### Computed change in volume per atom, distance to the site's neighbours and gap between filled and empty levels of selenium-doped crystals that contain oxygen

Using PBEsol in the unnamed plane-wave code, we calculated the change in volume per atom, distance to the site's neighbours and gap between filled and empty levels of 14 selenium-doped crystals that contain oxygen, which the table below summarizes.

```
crystal       crystal structure                      defect  change in volume (%)  mean distance to neighbours (Å)  gap between filled and empty levels (eV)
CaV2O6                     C2/m  Se-doped, cell of 54 atoms                −0.507                           2.1886                                      1.68
InGaZnO4                    R3m  Se-doped, cell of 28 atoms                 0.552                           2.1472                                      0.00
ZnSnO3                      R-3  Se-doped, cell of 40 atoms                 2.106                           2.4612                                      0.05
LiH3C3N3ClO3                R3m  Se-doped, cell of 56 atoms                 2.193                           2.1198                                      0.22
HfNb3O6                     R-3  Se-doped, cell of 40 atoms                 2.364                           2.5253                                      0.84
ZnO                    wurtzite  Se-doped, cell of 36 atoms                 2.454                           2.2498                                      0.43
Sc2O3                      C2/m  Se-doped, cell of 45 atoms                 3.205                           2.5017                                      2.49
Y2O3                      P-3m1  Se-doped, cell of 45 atoms                 3.534                           2.7289                                      3.45
La2O3                     P-3m1  Se-doped, cell of 45 atoms                 4.209                           2.7755                                      3.16
Ba2LaTaO6                   R-3  Se-doped, cell of 30 atoms                 4.274                           2.6766                                      2.47
Zn2BiSbO6                   R-3  Se-doped, cell of 30 atoms                 4.851                           2.5789                                      2.12
Ba2LaRuO6                   R-3  Se-doped, cell of 30 atoms                 5.516                           2.4614                                      0.00
NbInO4                     P2/c  Se-doped, cell of 24 atoms                 6.619                           2.4652                                      2.33
MoBi6O12                    R-3  Se-doped, cell of 38 atoms                 9.131                           2.7283                                      1.74
```

Averaged over the 4 crystals that contain zinc, the gap between filled and empty levels is 0.65 eV, against 1.84 eV for the other crystals. The distance to the site's neighbours mostly increases together with the gap between filled and empty levels. Compared with Se-doped MoBi6O12, Se-doped Sc2O3 has a larger gap between filled and empty levels (2.49 eV against 1.74 eV) but a smaller distance to the site's neighbours (2.5017 Å against 2.7283 Å), contrary to the trend.